## Calculated surface energy, density of states near the Fermi level and work function of films that contain nickel

Calculated values of the surface energy, density of states near the Fermi level and work function follow for 16 films that contain nickel. The method is PBEsol, and the program is Quantum ESPRESSO.

| crystal | crystal structure | film | surface energy (J/m²) | DOS within 0.2 eV of the Fermi level (states/eV per atom) | work function (eV) |
|---|---|---|---|---|---|
| SrNiCuAs2(100) | I-4m2 | 8.3 Å | 1.0 | 0.442 | 3.76 |
| GaNi2Sb(100) | Pmn2_1 | 3.6 Å | 1.2 | 0.805 | 4.52 |
| TiNiGe2(100) | Pmn2_1 | 3.9 Å | 1.3 | 0.622 | 4.53 |
| InNi(10-10) | P6/mmm | 16.5 Å | 1.3 | 0.624 | 4.22 |
| NiPtGe2(010) | P2_1/m | 5.4 Å | 1.5 | 0.529 | 4.73 |
| NiPdGe(100) | Pmn2_1 | 5.8 Å | 1.6 | 0.622 | 4.75 |
| CoNi2Si6(100) | Immm | 7.6 Å | 1.6 | 0.260 | 4.97 |
| NiSi(100) | Pmmn | 5.9 Å | 1.8 | 0.356 | 4.96 |
| Al3CoNi2(100) | Cmmm | 6.1 Å | 1.9 | 0.499 | 4.89 |
| Al5CoNi4(110) | P4/mmm | 6.0 Å | 1.9 | 0.534 | 4.84 |
| NiPd(11-20) | WC type | 8.0 Å | 2.0 | 1.638 | 4.80 |
| Al5CoNi2Rh2(100) | C2/m | 11.7 Å | 2.0 | 0.468 | 4.37 |
| Al5Ni2IrRu2(110) | P4mm | 4.2 Å | 2.3 | 0.965 | 4.90 |
| Fe2CoNi(110) | Pmmm | 8.1 Å | 2.5 | 1.038 | 5.06 |
| NiB(001) | Cmcm | 10.4 Å | 2.8 | 0.281 | 5.29 |
| NiRu(110) | P4/mmm | 10.9 Å | 3.0 | 1.560 | 5.01 |

The highest surface energy belongs to NiRu(110) (3.0 J/m²), the lowest surface energy to SrNiCuAs2(100) (1.0 J/m²). The work function and the surface energy tend to rise together. Compare CoNi2Si6(100) with NiPd(11-20): the work function is 4.97 eV and 4.80 eV, so CoNi2Si6(100) has the larger work function. The surface energy of CoNi2Si6(100) (1.6 J/m²) is nevertheless lower than that of NiPd(11-20) (2.0 J/m²). NiPdGe(100) and Al5CoNi2Rh2(100) deviate too: the larger work function belongs to NiPdGe(100) (4.75 eV, against 4.37 eV for Al5CoNi2Rh2(100)), but so does the lower surface energy (1.6 J/m², against 2.0 J/m²). The work function is almost equal for CoNi2Si6(100) and NiRu(110), at 4.97 eV and 5.01 eV. Their surface energy differs clearly: 1.6 J/m² against 3.0 J/m².